The substitution energy and change in volume per atom of aluminium-doped crystals

This table gives calculated values of the substitution energy and change in volume per atom for 11 aluminium-doped crystals. The calculations were carried out with MACE-MPA-0+D3(BJ) in MACE.

```
crystal     crystal structure                                                                defect  substitution energy (eV)  change in volume (%)
Ga4As3P                  P3m1                                            Al-doped, cell of 32 atoms                    -0.235                   0.0
ZrSiC2                    R3m                                            Al-doped, cell of 28 atoms                     0.139                   1.3
Si3Ge3N8                   R3                                            Al-doped, cell of 28 atoms                    -1.867                  -0.7
ZnN2O6                   Pa-3                                            Al-doped, cell of 36 atoms                    -2.674                  -1.6
GaIn3O6                    R3                                            Al-doped, cell of 40 atoms                    -2.638                  -0.9
MgSiO3                   Imm2                                            Al-doped, cell of 30 atoms                     0.317                   2.0
CdTe                   P3_121                                            Al-doped, cell of 24 atoms                     0.229                  -0.9
SiC                    P6_3mc                                            Al-doped, cell of 48 atoms                     0.795                   0.7
SnS2                CdI2 type  Al-doped, −1.6% biaxial strain in the (0001) plane, cell of 54 atoms                    -1.147                  -0.3
ZnO                 rock salt                                            Al-doped, cell of 32 atoms                    -2.652                  -0.3
GaIn3Se2S2               P3m1    Al-doped, −3% biaxial strain in the (0001) plane, cell of 32 atoms                    -0.204                   0.0
```

Among the crystals in the table, Al-doped MgSiO3 has the largest change in volume per atom, at 2.0 %, and Al-doped ZnN2O6 the smallest, at -1.6 %. In general, the change in volume per atom is larger where the substitution energy is higher, with some exceptions.

The comparison of Al-doped CdTe with Al-doped Ga4As3P runs against this pattern. Although Al-doped CdTe has a higher substitution energy (0.229 eV versus -0.235 eV), its change in volume per atom of -0.9 % is smaller than that of Al-doped Ga4As3P (0.0 %). Of the crystals listed, 4 contain silicon. Their mean change in volume per atom is 0.8 %, while the mean for all others is -0.6 %.

The defect energies are for neutral defects, with atoms exchanged with the pure elements.